Properties of tellurium vacancies: outward shift of the neighbours and defect formation energy

For each of 12 tellurium vacancies, the table records the outward shift of the neighbours and defect formation energy as calculated with PET-OMAD-S in UPET.

```
crystal	crystal structure	defect	mean outward shift of neighbours (Å)	defect formation energy (eV)
NaLiSc2Te4	P4/mmm	Te vacancy (next to 2 Li and 4 Sc), cell of 31 atoms	0.20	3.001
GeSb2Te2Se2	–	Te vacancy (3-fold site), sheet, cell of 27 atoms	-0.13	1.127
TiZnTe4	P2/m	Te vacancy (4-fold site), cell of 23 atoms	0.32	0.970
Bi4P2Te5Se	P3m1	Te vacancy (site 2 of 5), cell of 35 atoms	-0.28	1.016
AlAgTe2	R-3m	Te vacancy, cell of 51 atoms	0.22	1.525
Mo5Te2Se8	–	Te vacancy (site 2 of 2), sheet, cell of 29 atoms	0.02	2.191
GaInTe2	R-3m	Te vacancy, cell of 27 atoms	-0.27	1.648
ZnCd4Te5	R3m	Te vacancy (site 1 of 5), cell of 29 atoms	-0.44	2.424
NbTe2	C2/m	Te vacancy (site 2 of 3), cell of 26 atoms	0.17	1.190
WTe2	–	Te vacancy (site 1 of 2), sheet, cell of 35 atoms	0.10	2.091
Cd2HgTe3	I-4m2	Te vacancy (next to 2 Cd and 2 Hg), cell of 29 atoms	-0.14	1.786
La2SbTe3	P4/nmm	Te vacancy (site 3 of 3), cell of 23 atoms	0.06	2.082
```

At one end of the range stands the Te vacancy in TiZnTe4, with an outward shift of the neighbours of 0.32 Å. At the other stands the Te vacancy in ZnCd4Te5, with −0.44 Å. No consistent connection between the defect formation energy and the outward shift of the neighbours can be seen among these crystals. All defects are taken as neutral, with energies referred to exchange of atoms with the pure elements.